# Computed maximum gap near the Fermi level and maximum atomic spin moment for a set of point defects in crystals that contain oxygen

The table lists the maximum gap near the Fermi level and maximum atomic spin moment of 7 point defects in crystals that contain oxygen, all calculated with PBE in SIESTA 5.4.2. Before these calculations, all structures were relaxed with a different method, PBEsol.

```
crystal   crystal structure                                             defect  max. gap near the Fermi level (eV)  max. spin moment of an atom (μB)
LuAsO4             I4_1/amd                         Ge-doped, cell of 48 atoms                                 3.7                               0.2
YNbO4                  P2/c                   Y interstitial, cell of 25 atoms                                 2.6                               0.3
HfO2                 rutile                                            12.5% N                                 2.2                               0.7
Nb2O5                     –  Nb vacancy (5-fold site), sheet, cell of 27 atoms                                 1.5                               0.7
Ga3InO6                  Cm                                            16.7% N                                 0.9                               0.8
LiNbZnO4             P4_122                Li-on-Nb antisite, cell of 28 atoms                                 2.0                               1.0
Al2CoO4              spinel                Co-on-Al antisite, cell of 28 atoms                                 0.6                               2.6
```

The maximum gap near the Fermi level and the maximum atomic spin moment tend to move in opposite directions: a larger maximum gap near the Fermi level usually comes with a smaller maximum atomic spin moment. The tendency does not hold for the Li-on-Nb antisite in LiNbZnO4 and the Nb vacancy in Nb2O5. The maximum gap near the Fermi level of the Li-on-Nb antisite in LiNbZnO4 is larger (2.0 eV against 1.5 eV), but its maximum atomic spin moment is larger (1.0 μB against 0.7 μB).